## Computed density, lattice parameter c and formation energy of selected crystals with the rutile structure

This table contains 8 crystals with the rutile structure together with their density, lattice parameter c and formation energy, each calculated with LDA as implemented in Quantum ESPRESSO.

```
crystal  density (g/cm³)  c (Å)  formation energy (eV/atom)
TiO2                4.38  2.920                      −3.428
VO2                 4.96  2.716                      −2.736
Ti2N                5.17  2.981                      −1.649
SiO2                4.37  2.655                      −3.151
RhO2                7.43  3.066                      −1.171
PbO2                9.64  3.389                      −1.153
V2N                 6.31  2.821                      −1.203
OsO2               11.90  3.165                      −1.292
```

Of the crystals in the table, OsO2 has the highest density (11.90 g/cm³) and SiO2 the lowest density (4.37 g/cm³). For most pairs of crystals in the table, the one with the larger lattice parameter c also has the higher density. Compared with VO2, TiO2 has a larger lattice parameter c (2.920 Å against 2.716 Å) and nevertheless a lower density (4.38 g/cm³ against 4.96 g/cm³).